## Calculated maximum atomic spin moment and density of states near the Fermi level of point defects in crystals that contain gold

For 11 point defects in crystals that contain gold, the table reports maximum atomic spin moment and density of states near the Fermi level as obtained from calculations with PBE. These calculations were carried out in VASP.

```
crystal     crystal structure                                              defect  max. spin moment of an atom (μB)  DOS within 0.4 eV of the Fermi level (states/eV per atom)
TbCu4Au                 F-43m                          Hf-doped, cell of 24 atoms                             5.775                                                        1.1
MnAu2                  I4/mmm                          Ag-doped, cell of 27 atoms                             3.866                                                        0.4
MnAlAu2               Heusler                        Mn vacancy, cell of 31 atoms                             3.797                                                        0.4
AuPd                     R-3m                          Fe-doped, cell of 32 atoms                             3.323                                                        0.7
FeAuPd6                P4/mmm                          Zn-doped, cell of 32 atoms                             3.284                                                        0.9
CuAu2                   P-3m1                          Fe-doped, cell of 27 atoms                             3.062                                                        0.4
Fe2Ni2CuAu                 Pm                        Au vacancy, cell of 35 atoms                             2.743                                                        0.9
CuAuSn8                  C222                          Mn-doped, cell of 40 atoms                             2.572                                                        0.5
TiAu4                    I4/m                          Mo-doped, cell of 30 atoms                             1.779                                                        0.6
Au4Ru                    R-3m  14.3% Pt, +1.5% biaxial strain in the (0001) plane                             0.969                                                        0.6
Ti6AgAu                 Fm-3m                 Ag-on-Ti antisite, cell of 32 atoms                             0.209                                                        1.6
```

Hf-doped TbCu4Au shows the largest maximum atomic spin moment in the table, with 5.775 μB. The Ag-on-Ti antisite in Ti6AgAu lies at the other end, with 0.209 μB. The maximum atomic spin moment varies without a clear dependence on the density of states near the Fermi level.